Calculated elastic constant C13, elastic constant C11 and bulk modulus of crystals that contain oxygen

Using PBEsol in the unnamed plane-wave code, we calculated the elastic constant C13, elastic constant C11 and bulk modulus of 11 crystals that contain oxygen, and the results are collected in the table below.

| crystal | structure | C13 (GPa) | C11 (GPa) | bulk modulus (GPa) |
|---|---|---|---|---|
| ScAl3O6 | R-3 | 74.9 | 420.4 | 187.0 |
| Al3InO6 | R3 | 111.2 | 406.4 | 213.5 |
| ZrTi5O6 | P-62m | 142.0 | 399.1 | 229.6 |
| LiCuO2 | R-3m | 65.3 | 267.8 | 126.9 |
| SnO2 | rutile | 143.3 | 229.5 | 191.1 |
| Sr3Al2O6 | I4/mmm | 62.6 | 206.2 | 130.6 |
| MgO | wurtzite | 97.0 | 190.9 | 112.4 |
| Ba3Bi2O6 | I4/mmm | 35.2 | 170.9 | 77.9 |
| Li7SbO6 | R3 | 59.0 | 158.7 | 92.9 |
| Ba3BPO3 | P6_3/mmc | 25.7 | 116.9 | 49.3 |
| GeO2 | P4_12_12 | 9.0 | 42.1 | 18.3 |

- The bulk modulus spans the range from 18.3 GPa for GeO2 to 229.6 GPa for ZrTi5O6.
- A higher bulk modulus tends to go with a higher elastic constant C13 in this table.
- The trend is not without exceptions. The bulk modulus of Sr3Al2O6 is higher than that of MgO, 130.6 GPa compared with 112.4 GPa, but the elastic constant C13 of Sr3Al2O6 is lower: 62.6 GPa against 97.0 GPa.
- Among the 3 crystals that contain aluminium, the mean bulk modulus comes to 177.0 GPa, whereas the other crystals average 112.3 GPa.